Listed here are 13 crystals of space group R-3m that contain oxygen together with their band gaps, which were obtained from MS2 calculations in VASP. Before these calculations, the structures had been relaxed with r2SCAN. The mean atomic mass is not a calculated result but follows directly from the chemical formula.

\begin{tabular}{lrr}
\hline
crystal & band gap (eV) & mean atomic mass (u) \\
\hline
CoPtO2 & 0.00 & 71.5 \\
LaCuO2 & 2.67 & 58.6 \\
Ba3Nb2O8 & 5.00 & 55.8 \\
Ba2SrNb2O8 & 4.81 & 52.0 \\
CoPdO2 & 0.00 & 49.3 \\
LuAl2CNO & 0.51 & 45.2 \\
Sr3Nb2O8 & 4.65 & 44.4 \\
GaCuO2 & 0.91 & 41.3 \\
CoCuO2 & 1.13 & 38.6 \\
ScAl2GeNO & 0.00 & 33.6 \\
ScAl2SiNO & 0.00 & 26.2 \\
ScAl2CNO & 0.56 & 23.5 \\
Mg6ZnO7 & 3.78 & 23.1 \\
\hline
\end{tabular}

Within this set, the band gap does not follow the mean atomic mass in any obvious way.